# Films with (111) faces: ionisation energy, minimum direct gap and electron affinity

This table holds 6 films with (111) faces. Each row gives the ionisation energy, minimum direct gap and electron affinity, calculated with PBE in Quantum ESPRESSO.

```
crystal       crystal structure                              film  ionisation energy (eV)  minimum direct gap (eV)  electron affinity (eV)
RbKS(111)                     –             9 Å, K at the surface                    3.30                     2.05                    1.42
C(111)                  diamond                   6.2 Å, H-capped                    3.86                     2.90                    0.96
Si4H(111)                     –  13 Å, H-capped, H at the surface                    4.79                     1.67                    3.78
Si(111)                 diamond                   9.5 Å, H-capped                    4.84                     1.75                    3.70
K2PtCl6(111)              Fm-3m                            11.5 Å                    6.70                     1.95                    4.75
SrF2(111)              fluorite                            16.9 Å                    7.69                     6.49                    1.31
```

The electron affinity of K2PtCl6(111) is 4.75 eV. This is the largest value here. The smallest value belongs to C(111), at 0.96 eV. The table shows a trend. The minimum direct gap is usually smaller in crystals whose electron affinity is larger. An exception is K2PtCl6(111) against Si4H(111). Its electron affinity is larger (4.75 eV against 3.78 eV), yet its minimum direct gap is larger (1.95 eV against 1.67 eV).